## Calculated minimum direct gaps for crystals of space group I4mm

For this part of the report, 11 crystals of space group I4mm were calculated with HSE06 in VASP 6.6.1, and their minimum direct gaps are given in the table. All crystals had first been relaxed with PBE, and these structures were then used for the calculations. The column with the mean atomic mass was added from the formulas and was not an output of the calculations.

<table>
<tr><th>crystal</th><th>minimum direct gap (eV)</th><th>mean atomic mass (u)</th></tr>
<tr><td>Sn5Te3SeS</td><td>0.274</td><td>108.74</td></tr>
<tr><td>Pb5Te3SeS</td><td>0.912</td><td>152.98</td></tr>
<tr><td>TaSbO5</td><td>3.627</td><td>54.67</td></tr>
<tr><td>ScBiSeO2</td><td>2.709</td><td>72.98</td></tr>
<tr><td>Ge5Te3SeS</td><td>0.683</td><td>85.70</td></tr>
<tr><td>SrTi2PbO6</td><td>3.640</td><td>48.65</td></tr>
<tr><td>Sn2Pb3Te3Se2</td><td>0.462</td><td>139.98</td></tr>
<tr><td>BaSrTi2O6</td><td>3.244</td><td>41.67</td></tr>
<tr><td>Ge4SnTe3Se2</td><td>0.718</td><td>95.00</td></tr>
<tr><td>ZrTiGe2O6</td><td>4.221</td><td>38.03</td></tr>
<tr><td>Na6PbO5</td><td>2.499</td><td>35.43</td></tr>
</table>

I found that a higher mean atomic mass usually went together with a smaller minimum direct gap. TaSbO5 and Na6PbO5 went against this. With 54.67 u, TaSbO5 had a higher mean atomic mass than Na6PbO5, which had 35.43 u. Even so, the minimum direct gap of TaSbO5, 3.627 eV, was larger than that of Na6PbO5, 2.499 eV. Another exception was Pb5Te3SeS compared with Sn5Te3SeS. With 152.98 u, Pb5Te3SeS had the higher mean atomic mass (against 108.74 u for Sn5Te3SeS), yet we obtained a larger minimum direct gap for Pb5Te3SeS, 0.912 eV against 0.274 eV. In the series Ge5Te3SeS 0.683 eV, Sn5Te3SeS 0.274 eV, Pb5Te3SeS 0.912 eV, only one element changed, moving down a group of the periodic table, but the minimum direct gap did not change in one direction throughout. Splitting the table into the 5 crystals that contain tellurium and the rest gave a mean minimum direct gap of 0.610 eV for the first group and 3.323 eV for the second.

Whether each of these crystals can be made was not shown by these calculations, and a few of them exist only on paper.